SIESTA 5.4.2 was used to calculate density and mean nearest-neighbour distance at the PBE level for 10 crystals of two elements, and the table reports the values obtained. Unlike the other quantities, the mean atomic mass requires no calculation of the crystal. It is fixed by the formula.

```
crystal   structure  density (g/cm³)  mean nearest-neighbour distance (Å)  mean atomic mass (u)
MnZn4         Im-3m              6.0                                 2.42                    63
ZnSe       P4_2/mnm              4.9                                 2.46                    72
AgF       rock salt              6.6                                 2.51                    63
VW        CsCl type             13.2                                 2.68                   117
Al6Ir        I4/mmm              5.3                                 2.75                    51
NbZn3    Cu3Au type              8.0                                 2.77                    72
TaMo      CsCl type             13.6                                 2.80                   138
CrTe      NiAs type              6.5                                 2.85                    90
ScAl3    Cu3Au type              3.0                                 2.91                    31
MgAl        WC type              2.2                                 3.02                    26
```

Crystals with a higher density mostly have a higher mean atomic mass as well. Compare MnZn4 (density 6.0 g/cm³, mean atomic mass 63 u) with ZnSe (density 4.9 g/cm³, mean atomic mass 72 u). Here the crystal with the higher density has the lower mean atomic mass. The lower density of ZnSe, relative to MnZn4, is explained by volume alone. Its atoms occupy 24.6 Å³ each against 17.5 Å³, which more than compensates for their higher mass. Density ranges from 2.2 g/cm³ for MgAl to 13.6 g/cm³ for TaMo.